We calculated the Poisson's ratio, density, minimum optical phonon frequency and elastic constant C12 of 10 crystals that contain lithium with MACE-MPA-0, using MACE, and collect the values below.

\begin{tabular}{lrrrrr}
\hline
crystal & structure & Poisson's ratio & density (g/cm³) & min. optical phonon at Γ (cm⁻¹) & C12 (GPa) \\
\hline
LiLaSn2O6 & P4/mmm & 0.2937 & 5.9 & -266.8 & 72.72 \\
LiAlPb2O6 & P-31m & 0.3006 & 7.6 & 25.7 & 115.69 \\
LiCrAsI & P3m1 & 0.3070 & 4.8 & 60.8 & 24.83 \\
LiAgBi2O6 & R3 & 0.3447 & 7.7 & 61.6 & 79.84 \\
LiGaS2 & P3m1 & 0.2914 & 2.8 & 82.2 & 35.42 \\
LiHgO & P4/mmm & 0.3091 & 9.0 & 84.5 & 5.03 \\
Li6MgCl8 & Fm-3m & 0.2579 & 2.1 & 96.4 & 22.48 \\
Ba2LiBrO6 & Fm-3m & 0.2792 & 5.6 & 125.0 & 66.12 \\
Li2InNi & F-43m & 0.2840 & 5.2 & 140.9 & 45.80 \\
Li3Ga & Fm-3m & 0.2352 & 2.3 & 191.3 & 18.82 \\
\hline
\end{tabular}

As the minimum optical phonon frequency grows, the Poisson's ratio tends to fall, though not in every case. Compare LiAgBi2O6 and LiLaSn2O6: the minimum optical phonon frequency is 61.6 cm⁻¹ for LiAgBi2O6 and -266.8 cm⁻¹ for LiLaSn2O6, while the Poisson's ratio is 0.3447 and 0.2937. Against the tendency, the Poisson's ratio of LiAgBi2O6 is higher. The 5 crystals that contain oxygen have a mean minimum optical phonon frequency of 6.0 cm⁻¹, the others one of 114.3 cm⁻¹.

Imaginary phonon frequencies appear in the table with a minus sign. A structure that has one is not stable in the form computed here.